The distance to the site's neighbours and change in volume per atom of 15 point defects in crystals that contain zinc were calculated with PBEsol in VASP and are listed below.

| crystal | crystal structure | defect | mean distance to neighbours (Å) | change in volume (%) |
|---|---|---|---|---|
| Mg2Zn3O5 | I-4m2 | 20% F | 2.131 | 5.87 |
| Zn2PHO5 | P-1 | 12.5% Sb | 2.386 | 4.91 |
| ZnPdP4 | Pc | Cu-doped, cell of 24 atoms | 2.526 | −0.21 |
| Zn5Se2S3 | R3m | 16.7% P | 2.353 | 0.14 |
| ZnCd3Se2S2 | P3m1 | Bi-doped, cell of 32 atoms | 2.796 | 1.37 |
| Zn2CdS3 | P3m1 | Cu-doped, cell of 24 atoms | 2.260 | −3.33 |
| Mg2Zn2CdO5 | Cm | 25% Y | 2.139 | 5.13 |
| Zn3N2 | Ia-3 | In-doped, cell of 40 atoms | 2.188 | 2.30 |
| CaZn5 | P6/mmm | 10% Al | 2.600 | 1.10 |
| NaZn4As3 | R-3m | 25% Li | 2.535 | −2.51 |
| ZnGeAs2 | I-42d | 12.5% Ag, +3% biaxial strain in the (001) plane | 2.520 | 0.34 |
| ZnSiO3 | R3m | 4.76% N | 1.805 | 0.03 |
| MgZnO2 | Pmm2 | 16.7% Bi | 2.370 | 9.09 |
| Zn2TeSe | R3m | Bi-doped, cell of 28 atoms | 2.637 | 1.87 |
| Zn3Te2S | P3m1 | 12.5% Bi | 2.631 | 0.28 |

There is no clear relation between the change in volume per atom and the distance to the site's neighbours of these crystals. For the 3 crystals that contain magnesium, the change in volume per atom averages 6.70 %. For the remaining crystals it averages 0.52 %. Of all entries, MgZnO2 with 16.7% Bi has the largest change in volume per atom and Cu-doped Zn2CdS3 the smallest: 9.09 % and −3.33 %.